Below are mean nearest-neighbour distance and band gap of 13 crystals that contain tin, all computed with PBEsol using VASP 6.6.1.

| crystal | mean nearest-neighbour distance (Å) | band gap (eV) |
|---|---|---|
| Sn2Pb2Te3Se (I4/mmm) | 3.10 | 0.0 |
| SnPb4TeS4 (Cm) | 2.89 | 0.2 |
| Si4Sn3Pb5 (P3m1) | 2.74 | 0.0 |
| CuAg2PtSn2 (Immm) | 2.72 | 0.0 |
| MgCd2Sn2S5 (Imm2) | 2.70 | 0.0 |
| Co4Ag5Sn3 (P3m1) | 2.59 | 0.0 |
| Mn2FeSn (Ama2) | 2.48 | 0.0 |
| CaSnNCl (R3m) | 2.47 | 1.7 |
| In2GeSnO6 (R3) | 2.00 | 1.3 |
| Li4SnO4 (I4/m) | 1.95 | 1.5 |
| Si3SnC4 (Pmm2) | 1.92 | 0.8 |
| Si2Ge3SnN8 (Imm2) | 1.91 | 2.2 |
| Si2GeSnO8 (P2/m) | 1.82 | 2.4 |

Mn2FeSn and CaSnNCl have nearly the same mean nearest-neighbour distance (2.48 Å, 2.47 Å) but clearly different band gaps (0.0 eV, 1.7 eV). Crystals whose mean nearest-neighbour distance is larger tend to have a smaller band gap. One case against the tendency is SnPb4TeS4 versus Co4Ag5Sn3: mean nearest-neighbour distance 2.89 Å against 2.59 Å, but band gap 0.2 eV against 0.0 eV, so the band gap of SnPb4TeS4 is larger. Compared with Si3SnC4, CaSnNCl too has a larger mean nearest-neighbour distance (2.47 Å to 1.92 Å) and yet a larger band gap (1.7 eV to 0.8 eV). Mean band gap: 2.0 eV for the 3 crystals that contain germanium, 0.4 eV for the others. As is usual for PBEsol, the band gaps here are likely smaller than measured values.